This report covers 9 films that contain molybdenum. Their work function and mean nearest-neighbour distance were obtained from PBE calculations carried out in Quantum ESPRESSO 7.5 and are given in the following table.

```
crystal,crystal structure,film,work function (eV),mean nearest-neighbour distance (Å)
TaWMo(010),Fmm2,11.5 Å,4.7,2.73
TiMo(010),Cmmm,9.3 Å,4.6,2.68
W3Mo2(100),C2/m,6.5 Å,4.3,2.62
MoC(11-20),–,"7 Å, C at the surface",4.2,2.12
MoSiGe(110),I4mm,11.6 Å,4.2,2.58
NbMo2(0001),CdI2 type,11.2 Å,3.9,2.65
MnMo(100),Cmmm,9.3 Å,3.8,2.55
ZrHf2MoC4(010),C2/m,6.5 Å,3.6,2.11
Ti3MoN2(100),Imm2,8.3 Å,3.6,2.02
```

On the whole, work function and mean nearest-neighbour distance move in the same direction across the table, although individual crystals depart from this. This does not hold for MoC(11-20) and NbMo2(0001). The work function is 4.2 eV for MoC(11-20) and 3.9 eV for NbMo2(0001), while the mean nearest-neighbour distance is 2.12 Å and 2.65 Å, so the mean nearest-neighbour distance of MoC(11-20) is smaller.